# Calculated density of states near the Fermi level and Fermi velocity of crystals of space group Cmmm

We consider 10 crystals of space group Cmmm. Their density of states near the Fermi level and Fermi velocity were calculated at the WC level with GPAW and are listed in the table. Prior to these calculations, the structures were relaxed with PBEsol. Only the mean atomic mass is not a computed quantity here, as it is determined by the formula.

| crystal | DOS within 0.2 eV of the Fermi level (states/eV per atom) | mean atomic mass (u) | mean Fermi velocity (×10⁵ m/s) |
|---|---|---|---|
| Cr3Ge | 0.88 | 57.2 | 3.14 |
| HfTa3 | 1.47 | 180.3 | 3.81 |
| TiAl2W | 0.54 | 71.4 | 4.20 |
| TiNbAl2 | 0.63 | 48.7 | 4.24 |
| TiTaAl2 | 0.61 | 70.7 | 4.41 |
| TiW3 | 0.77 | 149.8 | 4.73 |
| AgW3 | 0.61 | 164.8 | 5.44 |
| NbMo3 | 0.50 | 95.2 | 7.16 |
| W3Mo | 0.50 | 161.9 | 7.49 |
| NbW3 | 0.41 | 161.1 | 7.54 |

As a rule, though not without exceptions, the crystals with the higher Fermi velocities show the lower densities of states near the Fermi level. TiW3 runs against this trend. Its Fermi velocity is higher than that of TiAl2W (4.73 ×10⁵ m/s against 4.20 ×10⁵ m/s), yet its density of states near the Fermi level is higher (0.77 states/eV per atom against 0.54 states/eV per atom). The density of states near the Fermi level ranges from 0.41 states/eV per atom for NbW3 to 1.47 states/eV per atom for HfTa3.